Volume per atom and formation energy for a set of crystals that contain titanium

For this report I calculated the volume per atom and formation energy of 13 crystals that contain titanium, using r2SCAN in the unnamed plane-wave code, and the results are gathered in the table below.

| crystal | structure | volume per atom (Å³) | formation energy (eV/atom) |
|---|---|---|---|
| Ti2GaMo | P4/mmm | 15.736 | -0.43 |
| TiCo3Ru3Mo | Pm | 12.644 | -0.04 |
| Ti3AlGe | Pm-3m | 20.128 | 0.23 |
| HfTi2PbO6 | P4/mmm | 11.524 | -2.57 |
| Ti3V3Al2C4 | P-3m1 | 11.687 | -0.79 |
| Ti2NbN3 | C2/m | 9.924 | -1.67 |
| TiTa3C4 | P4/mmm | 10.895 | -0.86 |
| TiWCO | R3m | 10.511 | -1.19 |
| TiTaAlW | F-43m | 16.233 | -0.16 |
| ZrTi2WSi8 | Amm2 | 14.725 | -0.39 |
| TiAgS2 | P-3m1 | 17.507 | -1.04 |
| TiNbRu2O8 | Cmmm | 10.900 | -2.13 |
| Ti3NbSi8 | Cm | 14.342 | -0.52 |

Broadly speaking, the formation energy and the volume per atom rise together, though there are some exceptions. TiCo3Ru3Mo and TiAgS2 are a case where the tendency fails, since TiCo3Ru3Mo has the higher formation energy (-0.04 eV/atom compared with -1.04 eV/atom) but a volume per atom that is smaller (12.644 Å³ compared with 17.507 Å³). The formation energy ranges from -2.57 eV/atom for HfTi2PbO6 up to 0.23 eV/atom for Ti3AlGe. The 3 crystals that contain oxygen have a mean formation energy of -1.96 eV/atom, whereas the others have a mean of -0.57 eV/atom.